Films with (110) faces: electron affinity, ionisation energy and band gap

Calculated values (PBE0@PBE, GPAW) of the electron affinity, ionisation energy and band gap are listed for 7 films with (110) faces. The crystal structures were relaxed beforehand with PBEsol.

```json
[
  {"crystal": "CdS(110)", "crystal structure": "zinc blende", "film": "4.2 Å", "electron affinity (eV)": 3.216, "ionisation energy (eV)": 6.982, "band gap (eV)": 3.77},
  {"crystal": "AlP(110)", "crystal structure": "zinc blende", "film": "13.6 Å", "electron affinity (eV)": 4.183, "ionisation energy (eV)": 6.548, "band gap (eV)": 2.36},
  {"crystal": "RbBr(110)", "crystal structure": "CsCl type", "film": "8.6 Å", "electron affinity (eV)": 0.964, "ionisation energy (eV)": 6.469, "band gap (eV)": 5.51},
  {"crystal": "MgSiN2(110)", "crystal structure": "I-42d", "film": "4.9 Å", "electron affinity (eV)": 2.300, "ionisation energy (eV)": 6.307, "band gap (eV)": 4.01},
  {"crystal": "SiC(110)", "crystal structure": "zinc blende", "film": "7.7 Å, H-capped", "electron affinity (eV)": 2.421, "ionisation energy (eV)": 6.100, "band gap (eV)": 3.68},
  {"crystal": "Pb3SeS2(110)", "crystal structure": "I4/mmm", "film": "9.0 Å", "electron affinity (eV)": 3.041, "ionisation energy (eV)": 5.017, "band gap (eV)": 1.98},
  {"crystal": "C(110)", "crystal structure": "diamond", "film": "5.0 Å, H-capped", "electron affinity (eV)": 0.606, "ionisation energy (eV)": 4.446, "band gap (eV)": 3.84}
]
```

Band gap and electron affinity mostly run opposite: a larger band gap usually means a smaller electron affinity. This does not hold for CdS(110) and SiC(110). The band gap of CdS(110), 3.77 eV, exceeds the 3.68 eV of SiC(110), but the electron affinity of CdS(110) is larger: 3.216 eV against 2.421 eV. CdS(110) and C(110): band gap 3.77 eV and 3.84 eV, electron affinity 3.216 eV and 0.606 eV. Almost equal in the one, clearly apart in the other.